### Density, lattice parameter a and band gap across crystals of space group P3m1

The rows hold 10 crystals of space group P3m1. Their density, lattice parameter a and band gap are calculated values, obtained with revPBE+D3(BJ) in SIESTA. Unlike the other values, mean atomic mass is taken directly from the formula.

| crystal | density (g/cm³) | a (Å) | mean atomic mass (u) | band gap (eV) |
|---|---|---|---|---|
| Ga3SbP2 | 4.73 | 4.02 | 65.5 | 0.000 |
| ZnGeN2 | 5.86 | 3.20 | 41.5 | 0.000 |
| In3SbP2 | 5.12 | 4.31 | 88.0 | 0.000 |
| Al8Te2Se3S3 | 3.49 | 3.73 | 50.3 | 0.337 |
| In3AsP2 | 5.01 | 4.22 | 80.2 | 0.410 |
| SnSeS | 5.42 | 3.78 | 76.6 | 0.497 |
| Ga3InSe4 | 5.14 | 3.87 | 80.0 | 0.563 |
| MgCd2Te2Se | 5.16 | 4.47 | 97.2 | 0.775 |
| Al2InAs3 | 4.43 | 4.11 | 65.6 | 1.052 |
| Ga3AsP2 | 4.52 | 3.91 | 57.7 | 1.377 |

Averaged over the 3 crystals that contain arsenic, the band gap is 0.946 eV. Over all other crystals it is 0.310 eV. In this table the density neither rises nor falls with the band gap in any clear way. revPBE+D3(BJ) usually gives band gaps below the measured values.